**Results for gallium-doped crystals that contain oxygen: maximum gap near the Fermi level and substitution energy**

The table lists the maximum gap near the Fermi level and substitution energy of 17 gallium-doped crystals that contain oxygen, calculated with PBE in Quantum ESPRESSO.

```
crystal     crystal structure                             defect  max. gap near the Fermi level (eV)  substitution energy (eV)
Al2O3                    R-3c         Ga-doped, cell of 40 atoms                                5.44                      3.08
SiO2                 P4_12_12         Ga-doped, cell of 24 atoms                                5.12                      5.65
MgSiO3                    R32         Ga-doped, cell of 40 atoms                                4.56                      4.05
ZrHfSi2O8                 I-4         Ga-doped, cell of 24 atoms                                4.30                      4.65
Si3GeO8                   P-4         Ga-doped, cell of 24 atoms                                4.15                      5.68
Sr2HfSnO6                I4/m         Ga-doped, cell of 40 atoms                                4.02                      1.65
Hf2SiSnO8               I-4m2         Ga-doped, cell of 48 atoms                                3.22                      5.34
MgZnSiGeO6                 R3         Ga-doped, cell of 40 atoms                                2.91                      4.52
Mg3ZnO4                  Cmmm         Ga-doped, cell of 32 atoms                                2.68                      1.47
ScAlIn2O6                  R3         Ga-doped, cell of 40 atoms                                2.41                      2.83
Zn2SiSnO6                  R3         Ga-doped, cell of 40 atoms                                1.90                      0.68
MgZnO2                     Pm         Ga-doped, cell of 24 atoms                                1.78                      1.01
HfSn3O8                  P2/m         Ga-doped, cell of 24 atoms                                1.65                      1.61
HgSO4                       –  Ga-doped, sheet, cell of 24 atoms                                1.49                     -2.48
Zn2GeSnO6                  R3         Ga-doped, cell of 40 atoms                                1.30                      1.13
SrTi2PbO6                I4mm         Ga-doped, cell of 40 atoms                                1.20                      0.75
Mg2Zn3O5                  R3m         Ga-doped, cell of 30 atoms                                0.90                     -0.01
```

The maximum gap near the Fermi level is largest for Ga-doped Al2O3, at 5.44 eV, and smallest for Ga-doped Mg2Zn3O5, at 0.90 eV. The maximum gap near the Fermi level and the substitution energy tend to rise together. Where the maximum gap near the Fermi level is larger, the substitution energy is mostly higher.

The tendency does not hold for Ga-doped Al2O3 and Ga-doped Si3GeO8. Although Ga-doped Al2O3 has the larger maximum gap near the Fermi level, 5.44 eV against 4.15 eV, its substitution energy of 3.08 eV is lower than the 5.68 eV of Ga-doped Si3GeO8. Another deviation occurs between Ga-doped MgSiO3 and Ga-doped Hf2SiSnO8. The maximum gap near the Fermi level is larger for Ga-doped MgSiO3 (4.56 eV) than for Ga-doped Hf2SiSnO8 (3.22 eV), whereas the substitution energy is lower for Ga-doped MgSiO3 (4.05 eV) than for Ga-doped Hf2SiSnO8 (5.34 eV). Averaged over the 6 crystals that contain zinc, the maximum gap near the Fermi level is 1.91 eV. Over the remaining crystals it is 3.41 eV. The energies given are for neutral defects. Atoms added or removed are exchanged with the pure elements.